Density, volume per atom and density of states near the Fermi level of crystals of space group Cmcm that contain molybdenum

For 7 crystals of space group Cmcm that contain molybdenum, the density, volume per atom and density of states near the Fermi level were calculated with PBEsol in the unnamed plane-wave code, and the table gathers the results. Mean atomic masses are fixed by the formula alone and are not outputs of the calculations.

```
crystal  density (g/cm³)  mean atomic mass (u)  volume per atom (Å³)  DOS within 0.2 eV of the Fermi level (states/eV per atom)
Ta3Mo               15.6                159.70                  17.0                                                        1.0
Nb3Mo                9.2                 93.67                  16.8                                                        1.0
W3Mo                17.2                161.87                  15.6                                                        0.5
WMo2                13.5                125.25                  15.4                                                        0.6
V3Mo                 7.7                 62.19                  13.5                                                        1.3
MoSi2                6.3                 50.71                  13.5                                                        0.4
MoB                  8.7                 53.38                  10.2                                                        0.4
```

No other crystal in the table reaches the density of W3Mo, 17.2 g/cm³, and none falls below that of MoSi2, 6.3 g/cm³. As a rule, though not without exceptions, the mean atomic mass is higher where the density is higher. One pair that goes against it is MoB and V3Mo. Although MoB has the higher density, 8.7 g/cm³ compared with 7.7 g/cm³, its mean atomic mass of 53.38 u is lower than the 62.19 u of V3Mo. V3Mo has heavier atoms than MoB, yet it is the less dense crystal. The explanation lies in the volume per atom, 13.5 Å³ for V3Mo and 10.2 Å³ for MoB. Dividing the mean atomic mass by this larger volume gives V3Mo the lower density.